This table presents the density and volume per atom of 9 crystals that contain titanium. The values were computed with r2SCAN using the unnamed plane-wave code. The column for mean atomic mass follows from the formula of each crystal and does not depend on the calculations.

| crystal | structure | mean atomic mass (u) | density (g/cm³) | volume per atom (Å³) |
|---|---|---|---|---|
| Zr2TiPtSi4 | Pm | 67 | 6.927 | 16.114 |
| TiGeO4 | I4_1/a | 31 | 5.395 | 9.465 |
| Ti3In | Cu3Au type | 65 | 5.988 | 17.916 |
| ZrTi2TaN4 | C2/m | 53 | 8.440 | 10.426 |
| CaTi2PbSO5 | Amm2 | 46 | 5.115 | 14.774 |
| BaSrTi2O6 | Fm-3m | 42 | 5.603 | 12.349 |
| Ti2GaC | R-3m | 44 | 5.421 | 13.590 |
| TiSn | NiAs type | 83 | 6.221 | 22.230 |
| TiFeCu2Se4 | I-42m | 68 | 5.173 | 21.936 |

A higher mean atomic mass is usually accompanied by a larger volume per atom in this table. Not every pair follows the trend. ZrTi2TaN4, whose mean atomic mass is higher than that of Ti2GaC (53 u versus 44 u), has a volume per atom of 10.426 Å³, which is smaller than the 13.590 Å³ found for Ti2GaC. Averaged over the 3 crystals that contain oxygen, the volume per atom is 12.196 Å³. For the remaining crystals the average is 17.035 Å³. The volume per atom is largest for TiSn, with 22.230 Å³, and smallest for TiGeO4, with 9.465 Å³. Although the mean atomic mass of Zr2TiPtSi4 (67 u) is close to that of TiFeCu2Se4 (68 u), the two differ markedly in volume per atom, with 16.114 Å³ and 21.936 Å³.